**Crystals that contain nitrogen: minimum direct gaps**

Using CP2K at the LDA level, the minimum direct gaps were obtained for 10 crystals that contain nitrogen. They are listed below. All structures were first relaxed using PBE. The mean atomic mass needs no calculation beyond the formula itself.

| crystal | structure | mean atomic mass (u) | minimum direct gap (eV) |
|---|---|---|---|
| Si3N4 | I-43d | 20 | 4.1 |
| Si3N4 | P31c | 20 | 4.6 |
| Si2GeN4 | R3m | 26 | 2.4 |
| Sc3AlN4 | Pm | 27 | 1.6 |
| Sc8Al2GaInN12 | P-1 | 32 | 0.7 |
| ScAlGa2N4 | Cm | 33 | 2.5 |
| AlGa2N3 | P6_3mc | 35 | 2.3 |
| Sc2ZrS2N2 | P-6m2 | 39 | 0.6 |
| Sc2InN3 | P-3m1 | 41 | 2.0 |
| ScGaIn2N4 | Cmmm | 50 | 0.5 |

Si3N4 (P31c) has the largest minimum direct gap in the table (4.6 eV) and ScGaIn2N4 the smallest (0.5 eV). On the whole, the minimum direct gap is smaller where the mean atomic mass is higher. The tendency does not hold for ScAlGa2N4 and Sc3AlN4. Although ScAlGa2N4 has the higher mean atomic mass of the two (33 u, 27 u), its minimum direct gap of 2.5 eV is larger than the 1.6 eV of Sc3AlN4. Averaged over the 3 crystals that contain silicon, the minimum direct gap is 3.7 eV, against 1.5 eV for the rest.